**Elastic constant C12 and mean nearest-neighbour distance for crystals of three elements**

For 11 crystals of three elements, unnamed-code calculations at the HSE06 level give the elastic constant C12 and mean nearest-neighbour distance shown below.

```
crystal     structure  C12 (GPa)  mean nearest-neighbour distance (Å)
La2CuAg        P4/mmm         34                                3.231
KInSe2           R-3m         33                                2.916
La3YO           Pm-3m         41                                2.813
TaW2Mo        Heusler        179                                2.759
Mg2Sc6C         Fm-3m         49                                2.473
TiNiGe   half-Heusler        111                                2.427
Zr3C2N         I4/mmm        132                                2.313
Ta3MoN4         P-6m2        231                                2.201
MgWN2        P6_3/mmc        179                                2.121
GaAgO2           R-3m         92                                2.022
Zn2Ni6C         Fm-3m        154                                2.004
```

- Crystals with a larger mean nearest-neighbour distance mostly have a lower elastic constant C12.
- Against this tendency, the mean nearest-neighbour distance of TaW2Mo exceeds that of GaAgO2 (2.759 Å against 2.022 Å), while its elastic constant C12 is higher: 179 GPa against 92 GPa.
- The largest mean nearest-neighbour distance belongs to La2CuAg (3.231 Å), the smallest to Zn2Ni6C (2.004 Å).